### Comparing density and mean nearest-neighbour distance in crystals of space group Pnma

Using UPET with PET-OMat-S, the density and mean nearest-neighbour distance were calculated for 9 crystals of space group Pnma. The table below shows what came out.

| crystal | density (g/cm³) | mean nearest-neighbour distance (Å) |
|---|---|---|
| CsBaI3 | 4.104 | 3.5726 |
| BaI2 | 4.880 | 3.5555 |
| BaBr2 | 4.585 | 3.3127 |
| BaCl2 | 3.742 | 3.1485 |
| NaAgSe | 5.283 | 2.8391 |
| SnS | 4.880 | 2.6509 |
| Pd2Ge | 10.193 | 2.5083 |
| GaInO3 | 7.005 | 2.0449 |
| PbHBrO | 6.299 | 1.7967 |

The density spans a range from 3.742 g/cm³ for BaCl2 up to 10.193 g/cm³ for Pd2Ge. These are the lowest and highest values in the table. There is a tendency in the table: where the density is higher, the mean nearest-neighbour distance is usually smaller. It is a tendency, not a strict law, so some crystals may not follow it. BaI2 does not follow this pattern. Its density of 4.880 g/cm³ is higher than the 3.742 g/cm³ of BaCl2, yet its mean nearest-neighbour distance, 3.5555 Å, is larger than that of BaCl2 (3.1485 Å). We find another exception in Pd2Ge and PbHBrO. Although the density is higher for Pd2Ge (10.193 g/cm³) than for PbHBrO (6.299 g/cm³), the mean nearest-neighbour distance of Pd2Ge, 2.5083 Å, is larger than that of PbHBrO, which is 1.7967 Å. A simple series shows a clear trend. In BaCl2 3.742 g/cm³, BaBr2 4.585 g/cm³, BaI2 4.880 g/cm³, one element is replaced by the next one down its group, and each replacement raises the density.